## Results for crystals of four elements: bulk modulus and maximum zone-centre phonon frequency without LO shift

For 9 crystals of four elements, the bulk modulus and maximum zone-centre phonon frequency without LO shift were calculated with SevenNet at the SevenNet-0 level. The results are given in the table.

```
crystal    structure  bulk modulus (GPa)  max. phonon at Γ, no LO shift (cm⁻¹)
YScAl2O6          R3              172.66                                   720
Zr4CrC2N3     I4/mmm              217.39                                   659
ZrGe2SnO8       Cmmm              195.29                                   770
Ga4SbAsP2      P-42m               60.84                                   309
Ti6GaBSb         P-6              135.48                                   475
Mg2GeSnO6         R3              149.08                                   628
TaInSi2O8      I-4m2              214.94                                   979
ZrHf2CN          R3m              178.98                                   577
SiGeSn2O8         P2              205.38                                   779
```

- The maximum zone-centre phonon frequency without LO shift ranges from 309 cm⁻¹ for Ga4SbAsP2 to 979 cm⁻¹ for TaInSi2O8.
- A higher bulk modulus is, in most cases, accompanied by a higher maximum zone-centre phonon frequency without LO shift.
- Zr4CrC2N3 goes against this: its bulk modulus is higher than that of ZrGe2SnO8 (217.39 GPa against 195.29 GPa), yet its maximum zone-centre phonon frequency without LO shift is lower (659 cm⁻¹ against 770 cm⁻¹).
- Although Zr4CrC2N3 and TaInSi2O8 have almost equal bulk moduli (217.39 GPa and 214.94 GPa), a clear difference in the maximum zone-centre phonon frequency without LO shift is found, with 659 cm⁻¹ against 979 cm⁻¹.
- The mean maximum zone-centre phonon frequency without LO shift is 775 cm⁻¹ for the 5 crystals that contain oxygen and 505 cm⁻¹ for those that do not.